The following 9 crystals of space group P3m1 were calculated with PBE in VASP 6.6.1. The table gives their density and product of resistivity and mean free path.

| crystal | density (g/cm³) | resistivity × mean free path (×10⁻¹⁶ Ω m²) |
|---|---|---|
| InAg2Au | 11.3 | 12.3 |
| Hf2VCN2 | 11.3 | 12.3 |
| HfTi2CN2 | 8.2 | 9.6 |
| TiCu | 6.3 | 12.3 |
| In3CoCu | 8.3 | 17.1 |
| Zr2VCN2 | 6.7 | 12.6 |
| Hf2TiC2N | 10.6 | 14.7 |
| AlPtIr | 15.6 | 10.3 |
| Ti2VCN2 | 5.5 | 9.3 |

Knowing the density of a crystal here says little about its product of resistivity and mean free path. Moving down the group in Ti2VCN2 9.3 ×10⁻¹⁶ Ω m², Zr2VCN2 12.6 ×10⁻¹⁶ Ω m², Hf2VCN2 12.3 ×10⁻¹⁶ Ω m², the product of resistivity and mean free path does not follow a monotonic course.